**Titanium-doped crystals: maximum atomic spin moment, substitution energy, gap between filled and empty levels and distance to the site's neighbours**

This entry covers 7 titanium-doped crystals. Their maximum atomic spin moment, substitution energy, gap between filled and empty levels and distance to the site's neighbours come from HSE06 calculations run in the unnamed code.

| crystal | crystal structure | defect | max. spin moment of an atom (μB) | substitution energy (eV) | gap between filled and empty levels (eV) | mean distance to neighbours (Å) |
|---|---|---|---|---|---|---|
| InBiO3 | R3c | Ti-doped, cell of 40 atoms | 0.8 | −3.68 | 2.51 | 2.140 |
| In2Si2O7 | C2/m | Ti-doped, cell of 44 atoms | 0.8 | −3.49 | 2.16 | 2.084 |
| Al4Bi2O9 | Pbam | Ti-doped, cell of 30 atoms | 0.7 | −3.49 | 2.55 | 1.972 |
| CdGeP2 | I-42d | Ti-doped, cell of 32 atoms | 1.4 | −0.54 | 1.38 | 2.505 |
| MgTe | wurtzite | Ti-doped, cell of 48 atoms | 1.7 | 0.81 | 2.41 | 2.828 |
| CaAl2O4 | P2_1/m | Ti-doped, cell of 56 atoms | 0.7 | 0.95 | 2.93 | 1.994 |
| CaF2 | fluorite | Ti-doped, cell of 48 atoms | 1.6 | 2.61 | 3.45 | 2.291 |

For the 4 crystals that contain oxygen, the mean maximum atomic spin moment is 0.8 μB, while the other crystals average 1.6 μB. A larger distance to the site's neighbours tends to come with a larger maximum atomic spin moment in this table. It does not hold for Ti-doped CdGeP2 and Ti-doped CaF2. Here the crystal with the larger distance to the site's neighbours, Ti-doped CdGeP2 (2.505 Å against 2.291 Å), is also the one whose maximum atomic spin moment is smaller (1.4 μB against 1.6 μB). The defects are neutral, and their energies are for atoms exchanged with the pure elements.